# Density, density of states near the Fermi level and mean nearest-neighbour distance for a set of crystals of two elements

This table holds calculated values for 8 crystals of two elements. It gives their density, density of states near the Fermi level and mean nearest-neighbour distance. PW91 in SIESTA 5.4.2 was used.

\begin{tabular}{lrrr}
\hline
crystal & density (g/cm³) & DOS within 0.2 eV of the Fermi level (states/eV per atom) & mean nearest-neighbour distance (Å) \\
\hline
Ni3C (R-3c) & 7.9 & 0.67 & 1.89 \\
Al3Ni2 (P-3m1) & 4.7 & 0.26 & 2.45 \\
TaV2 (cubic Laves) & 10.3 & 1.35 & 2.67 \\
AlAg (NiAs type) & 6.5 & 0.34 & 2.82 \\
TiAl (P4/mmm) & 3.8 & 0.90 & 2.82 \\
InCu (P4/mmm) & 8.2 & 0.35 & 2.88 \\
ZrAl3 (Cu3Au type) & 4.1 & 0.46 & 2.91 \\
Ba2Sb (I4/mmm) & 5.1 & 0.55 & 3.58 \\
\hline
\end{tabular}

The density of states near the Fermi level ranges from 0.26 states/eV per atom for Al3Ni2 to 1.35 states/eV per atom for TaV2. Knowing the density of states near the Fermi level does not help to predict the density in this set.